Point defects in crystals that contain oxygen: maximum shift of a host atom and gap between filled and empty levels

Calculations with PBEsol in VASP provided the maximum shift of a host atom and gap between filled and empty levels of the 9 point defects in crystals that contain oxygen in the table.

| crystal | crystal structure | defect | max. shift of a host atom (Å) | gap between filled and empty levels (eV) |
|---|---|---|---|---|
| Li6BrClO2 | P4/mmm | Cl-on-Br antisite, cell of 40 atoms | 0.035 | 4.48 |
| ZrTi2Pb3O9 | Pm | Zr-on-Ti antisite (5-fold site), cell of 30 atoms | 0.128 | 2.22 |
| In2Si2O7 | C2/m | Si vacancy, cell of 32 atoms | 0.394 | 0.06 |
| Y2TeO2 | I4/mmm | O vacancy, cell of 24 atoms | 0.043 | 0.06 |
| LuScTa2O8 | P2 | Ta interstitial, cell of 25 atoms | 0.336 | 0.04 |
| Ba2ZrHfO6 | P4/mmm | Ba interstitial, cell of 31 atoms | 0.616 | 0.00 |
| CdMoSiO6 | P312 | O vacancy, cell of 26 atoms | 0.431 | 0.00 |
| CoPt3O6 | Cmmm | O vacancy (4-fold site), cell of 29 atoms | 0.205 | 0.00 |
| TiPbBi2O6 | R3 | Bi vacancy (site 2 of 2), cell of 29 atoms | 0.461 | 0.00 |

The maximum shift of a host atom ranges from 0.035 Å for the Cl-on-Br antisite in Li6BrClO2 to 0.616 Å for the Ba interstitial in Ba2ZrHfO6. With some exceptions, the crystals with a larger maximum shift of a host atom are those with a smaller gap between filled and empty levels. The Si vacancy in In2Si2O7 and the O vacancy in CoPt3O6 do not follow this trend. The Si vacancy in In2Si2O7 has the larger maximum shift of a host atom (0.394 Å against 0.205 Å), but its gap between filled and empty levels is larger (0.06 eV against 0.00 eV).